Barium-doped crystals: distance to the site's neighbours and change in volume per atom

The table collects PBE results from the unnamed code for the distance to the site's neighbours and change in volume per atom of 11 barium-doped crystals.

| crystal | crystal structure | defect | mean distance to neighbours (Å) | change in volume (%) |
|---|---|---|---|---|
| SrCa5 | C2/m | Ba-doped, cell of 36 atoms | 4.009 | 0.4 |
| Cs2MnTe2 | C2/c | Ba-doped, cell of 30 atoms | 3.880 | -2.1 |
| Cs3La3Si2I4 | Cc | Ba-doped, cell of 24 atoms | 3.277 | 3.0 |
| Sr4Sn2BiSbP4 | I4mm | Ba-doped, cell of 24 atoms | 3.254 | 1.5 |
| RbNaH2O2 | Pm | Ba-doped, cell of 36 atoms | 3.084 | 0.8 |
| SrHfO3 | I4/mcm | Ba-doped, cell of 40 atoms | 2.844 | 0.8 |
| SrCaTi2O6 | I-42m | Ba-doped, cell of 40 atoms | 2.811 | 1.0 |
| KCaCO3F | P-6m2 | Ba-doped, cell of 28 atoms | 2.781 | 2.3 |
| SrCeO3 | P3m1 | Ba-doped, cell of 30 atoms | 2.761 | 1.9 |
| Y2Si2O7 | P2_1/m | Ba-doped, cell of 44 atoms | 2.725 | 4.3 |
| CaMnF4 | I4/mcm | Ba-doped, cell of 24 atoms | 2.658 | 8.1 |

Ba-doped CaMnF4 has the largest change in volume per atom in the table (8.1 %), and Ba-doped Cs2MnTe2 has the smallest change in volume per atom (-2.1 %). A larger distance to the site's neighbours largely goes together with a smaller change in volume per atom, though not for every pair of crystals. Compared with Ba-doped SrCaTi2O6, Ba-doped Cs3La3Si2I4 has a larger distance to the site's neighbours (3.277 Å against 2.811 Å) but a larger change in volume per atom (3.0 % against 1.0 %), contrary to the trend.